The table lists 12 crystals of space group R3 that contain antimony. For each one it gives the volume per atom and formation energy. All values were calculated with PBEsol in VASP.

| crystal | volume per atom (Å³) | formation energy (eV/atom) |
|---|---|---|
| KNaSb2O6 | 14.6 | -1.71 |
| Mn2BiSbO6 | 12.1 | -1.49 |
| MnFeSb2O6 | 11.9 | -1.36 |
| SnSb2O6 | 15.1 | -1.35 |
| Pt4SbAs7 | 18.4 | -0.52 |
| RhIr3Sb4Se4 | 19.7 | -0.52 |
| SrSiSb | 29.2 | -0.36 |
| Ni4Sb3S5 | 16.2 | -0.36 |
| AlGa5Sb6 | 28.7 | -0.11 |
| Au6SbAsS6 | 20.9 | -0.09 |
| InAu4Sb | 19.7 | -0.05 |
| AlGa5Sb3N3 | 18.6 | 0.10 |

As a rule, a higher formation energy comes with a larger volume per atom. There may be exceptions. Not all crystals follow it. AlGa5Sb3N3 has a higher formation energy than SrSiSb, 0.10 eV/atom versus -0.36 eV/atom. Its volume per atom, however, is smaller: 18.6 Å³ versus 29.2 Å³.